Here we collect mean nearest-neighbour distance and density of states near the Fermi level of 13 crystals that contain ruthenium, each value calculated with PBEsol using ABINIT.

| crystal | structure | mean nearest-neighbour distance (Å) | DOS within 0.2 eV of the Fermi level (states/eV per atom) |
|---|---|---|---|
| RuSi | CsCl type | 2.521 | 0.116 |
| Al3PtRhRu | P4mm | 2.567 | 0.240 |
| ScRuGe | P-62m | 2.580 | 0.333 |
| RuW2MoC4 | Pmm2 | 2.166 | 0.377 |
| HfTiRuN3 | P3m1 | 2.141 | 0.403 |
| NbNiRuSi2 | I-4m2 | 2.403 | 0.548 |
| Ag3Ru3Mo2 | Amm2 | 2.619 | 0.673 |
| VRuN2 | P-6m2 | 2.052 | 0.712 |
| TaRuWMo | F-43m | 2.717 | 0.759 |
| RhRu3 | P-6m2 | 2.623 | 0.839 |
| NbRuN2 | P-6m2 | 2.167 | 0.907 |
| VRuSi | half-Heusler | 2.450 | 1.484 |
| VRu | CsCl type | 2.576 | 1.549 |

We find no clear link between the mean nearest-neighbour distance and the density of states near the Fermi level for these crystals. Among these crystals, 3 contain vanadium. Their density of states near the Fermi level averages 1.248 states/eV per atom, while the rest average 0.519 states/eV per atom.